Values of minimum direct gap, mean nearest-neighbour distance and effective hole mass for crystals that contain nitrogen

Calculations with PBEsol in VASP 6.6.1 gave minimum direct gap, mean nearest-neighbour distance and effective hole mass for 11 crystals that contain nitrogen. The table collects the results.

```
crystal             minimum direct gap (eV)  mean nearest-neighbour distance (Å)  hole mass (mₑ)
Al3Ga2As4N (I-4m2)                     0.40                                 2.31             0.1
Y3In2N5 (R-3m)                         0.99                                 2.38             0.4
Al4GaP4N (Imm2)                        0.55                                 2.19             0.4
Ta3N5 (Cmcm)                           1.38                                 2.00             0.5
AlGaBN3 (P3m1)                         3.30                                 1.73             0.6
Y3Al4N7 (C2/m)                         1.76                                 2.07             0.6
Al2B3N5 (C2)                           3.67                                 1.64             0.6
ZnInSiN3 (Cc)                          1.86                                 1.85             0.8
Li3GaN2 (I4_1/amd)                     1.73                                 1.91             0.9
Ga2BiN3 (Cm)                           0.75                                 2.00             1.4
Na3BN2 (P2_1/c)                        1.83                                 1.90             3.2
```

The mean nearest-neighbour distance and the minimum direct gap tend to move in opposite directions in this table. One exception is Y3In2N5. Its mean nearest-neighbour distance of 2.38 Å exceeds the 2.19 Å of Al4GaP4N. Its minimum direct gap, 0.99 eV, is nevertheless larger than the 0.55 eV of Al4GaP4N. The mean nearest-neighbour distance ranges from 1.64 Å for Al2B3N5 to 2.38 Å for Y3In2N5.